This section collects the maximum atomic spin moment and density of states near the Fermi level of 19 point defects in crystals that contain iron. Every value was obtained from r2SCAN calculations carried out in the unnamed plane-wave code. Before these calculations, the structures were relaxed with a different method, PBE.

| crystal | crystal structure | defect | max. spin moment of an atom (μB) | DOS within 0.4 eV of the Fermi level (states/eV per atom) |
|---|---|---|---|---|
| FeB | Pnma | 6.25% Co | 2.09 | 0.576 |
| FeMoAs2 | Pmn2_1 | 12.5% W | 2.44 | 0.520 |
| TaFe2 | P6_3/mmc | Sn-doped, cell of 36 atoms | 2.46 | 0.835 |
| HfFe2 | cubic Laves | Pt-doped, cell of 24 atoms | 2.47 | 0.535 |
| Fe3Ge | Cu3Au type | Ge vacancy, cell of 31 atoms | 2.69 | 0.523 |
| Mn3Fe3Ge2 | Amm2 | 16.7% Co | 2.81 | 0.706 |
| Fe2Ni | I4/mmm | N interstitial, cell of 28 atoms | 2.92 | 0.638 |
| Fe3Ni2 | C2/m | O interstitial, cell of 31 atoms | 2.94 | 0.680 |
| MnFe6Co | P4/mmm | Pd-doped, cell of 32 atoms | 2.98 | 0.698 |
| Fe2Ni5 | Immm | 10% Co | 3.03 | 0.791 |
| Fe3Co5Pt2 | P4/mmm | 16.7% Ga | 3.04 | 0.564 |
| FeNi4 | I4/m | Pt-doped, cell of 30 atoms | 3.16 | 0.940 |
| Fe2CoPd | P4/mmm | 12.5% Cu | 3.16 | 0.574 |
| FeNi6Os | C2/m | Ni vacancy (next to 2 Fe, 8 Ni and 2 Os), cell of 31 atoms | 3.27 | 0.966 |
| FeNiPt | Cm | Pt-on-Fe antisite (next to 3 Fe, 6 Ni and 3 Pt), cell of 36 atoms | 3.29 | 0.750 |
| MnFe2Co | P2/m | 25% Ni | 3.33 | 0.572 |
| GeFe2O4 | spinel | Ga-doped, cell of 28 atoms | 3.53 | 0.344 |
| MnIn2FeO6 | P-6m2 | 12.5% Sn | 3.75 | 0.131 |
| MnFePd6 | Fm-3m | Pd vacancy, cell of 31 atoms | 4.20 | 0.638 |

At 4.20 μB, the maximum atomic spin moment of the Pd vacancy in MnFePd6 is largest among these crystals, and at 2.09 μB, that of FeB with 6.25% Co is smallest. Here the maximum atomic spin moment varies without any evident dependence on the density of states near the Fermi level.